### Films with (001) faces: calculated band gap, ionisation energy and electron affinity

The following table gathers calculated values of the band gap, ionisation energy and electron affinity for 7 films with (001) faces. All of them come from PBE calculations carried out in PySCF 2.15.1. Before these calculations, all structures were relaxed with r2SCAN.

```
crystal	crystal structure	film	band gap (eV)	ionisation energy (eV)	electron affinity (eV)
BaO2(001)	I4/mmm	3.4 Å	2.5	4.185	1.66
LiBr(001)	rock salt	8.3 Å	5.0	6.812	1.81
SrTe(001)	rock salt	13.4 Å	2.1	4.116	2.05
BaSe(001)	rock salt	10.0 Å	2.1	4.233	2.16
CsI3(001)	Pnma	15.1 Å	1.9	5.963	4.10
InAs(001)	Pa-3	11.3 Å	0.4	4.652	4.26
SnS2(001)	Fd-3m	7.9 Å	1.0	5.894	4.91
```

The electron affinity is largest for SnS2(001) (4.91 eV) and smallest for BaO2(001) (1.66 eV). There is a general tendency for the electron affinity to be smaller where the band gap is larger. The tendency breaks down for LiBr(001) and BaO2(001): LiBr(001) has the larger band gap of the two (5.0 eV against 2.5 eV), yet its electron affinity (1.81 eV) is larger than that of BaO2(001) (1.66 eV).